# Calculated Fermi velocity and mean nearest-neighbour distance of crystals of the Cu3Au type

Here we have 12 crystals of the Cu3Au type. For each one, the Fermi velocity and mean nearest-neighbour distance were calculated with LDA in VASP.

\begin{tabular}{lrr}
\hline
crystal & mean Fermi velocity (×10⁵ m/s) & mean nearest-neighbour distance (Å) \\
\hline
LuAl3 & 8.1 & 2.91 \\
ScAl3 & 7.4 & 2.85 \\
AgPt3 & 4.4 & 2.77 \\
Al3Cu & 12.2 & 2.73 \\
NbIr3 & 6.1 & 2.74 \\
La3Al & 3.5 & 3.42 \\
PtRu3 & 6.3 & 2.67 \\
ScGa3 & 6.9 & 2.83 \\
ScIn3 & 5.8 & 3.11 \\
Ag3Sb & 10.7 & 2.94 \\
Pt3Sn & 3.2 & 2.82 \\
Li3Sb & 5.7 & 2.89 \\
\hline
\end{tabular}

In the table, La3Al has the largest mean nearest-neighbour distance. That value is 3.42 Å. At the other end sits PtRu3, with 2.67 Å. Now compare the mean nearest-neighbour distance with the Fermi velocity. In this table there is no clear relation between them. Take this series: ScAl3 2.85 Å, ScGa3 2.83 Å, ScIn3 3.11 Å. One element steps down its group. The mean nearest-neighbour distance goes up at some steps and down at others. Compare Al3Cu and NbIr3. Their mean nearest-neighbour distance is nearly the same, 2.73 Å and 2.74 Å. Their Fermi velocity is clearly different, 12.2 ×10⁵ m/s and 6.1 ×10⁵ m/s.